**Calculated band gap and mean nearest-neighbour distance of crystals that contain yttrium**

The band gap and mean nearest-neighbour distance of 11 crystals that contain yttrium are given in the table below. None of these values is measured: each was calculated with PBEsol in VASP 6.6.1. These results do not show whether all of the crystals can be made in practice, and some of them have only been proposed on paper.

| crystal | band gap (eV) | mean nearest-neighbour distance (Å) |
|---|---|---|
| Y2ZrO5 (Pnma) | 3.920 | 2.1141 |
| Y2O3 (P-42_1c) | 3.401 | 2.1543 |
| YGaBN3 (P3m1) | 1.643 | 1.8114 |
| YGaIn4N6 (P3) | 0.720 | 2.0806 |
| Y2Sc6AlGaN10 (P1) | 0.276 | 2.1671 |
| Y3AlN4 (R-3m) | 0.267 | 2.3193 |
| Y4Cu3Ir (Im-3m) | 0.000 | 2.9525 |
| Y3AsP2 (Immm) | 0.000 | 2.8060 |
| YNi (CsCl type) | 0.000 | 2.8866 |
| Lu3YMg2 (C2) | 0.000 | 3.3058 |
| YH2Cl (P6/mmm) | 0.000 | 2.2987 |

- Looking at the mean nearest-neighbour distance, the two ends of the range are Lu3YMg2 at 3.3058 Å and YGaBN3 at 1.8114 Å.
- Crystals whose mean nearest-neighbour distance is larger mostly turn out to have a smaller band gap.
- One exception concerns Y2ZrO5 and YGaBN3. The mean nearest-neighbour distance is larger for Y2ZrO5 (2.1141 Å) than for YGaBN3 (1.8114 Å), while the band gap of Y2ZrO5, at 3.920 eV, is larger than that of YGaBN3, at 1.643 eV.
- Y2O3 and Y2Sc6AlGaN10 have almost the same mean nearest-neighbour distance (2.1543 Å and 2.1671 Å), but their band gap differs clearly, at 3.401 eV and 0.276 eV.